The table below gives the density and mean nearest-neighbour distance of 15 crystals of space group P6_3/mmc, calculated with SevenNet-l3i5 in SevenNet. Mean atomic masses are included for reference. They are fixed by the composition and do not come from the calculations.

| crystal | mean atomic mass (u) | density (g/cm³) | mean nearest-neighbour distance (Å) |
|---|---|---|---|
| AlAu2 | 140.31 | 13.634 | 2.706 |
| AlAuO2 | 63.99 | 9.215 | 1.992 |
| InAg2 | 110.19 | 9.185 | 2.845 |
| GaCo3 | 61.63 | 8.947 | 2.517 |
| Ni2Ge | 63.34 | 8.886 | 2.393 |
| AlNi3 | 50.77 | 7.498 | 2.498 |
| InBiO2 | 88.95 | 7.490 | 2.334 |
| GaInO3 | 46.51 | 6.441 | 2.016 |
| Zn2GaInO5 | 43.92 | 5.952 | 2.002 |
| LiNbO2 | 32.96 | 5.528 | 2.147 |
| Zr2Al3C4 | 34.60 | 4.728 | 2.119 |
| Zn2Al2O5 | 29.41 | 4.620 | 1.937 |
| Ti3SiC2 | 32.62 | 4.477 | 2.211 |
| BaVS3 | 56.89 | 4.213 | 2.579 |
| C | 12.01 | 3.488 | 1.543 |

On balance, a higher density goes with a higher mean atomic mass in this set. LiNbO2 and BaVS3 illustrate an exception: the density of LiNbO2 (5.528 g/cm³) is higher than that of BaVS3 (4.213 g/cm³), but the mean atomic mass of LiNbO2 (32.96 u) is lower than that of BaVS3 (56.89 u). The less dense crystal is BaVS3, even though its atoms are heavier than those of LiNbO2. This is because they take up more space (22.42 Å³ per atom, compared with 9.90 Å³). Splitting the table, the 3 entries that contain carbon average 4.231 g/cm³ in density, compared with 7.634 g/cm³ for the others. In terms of density, AlAu2 (13.634 g/cm³) and C (3.488 g/cm³) mark the two ends of the range.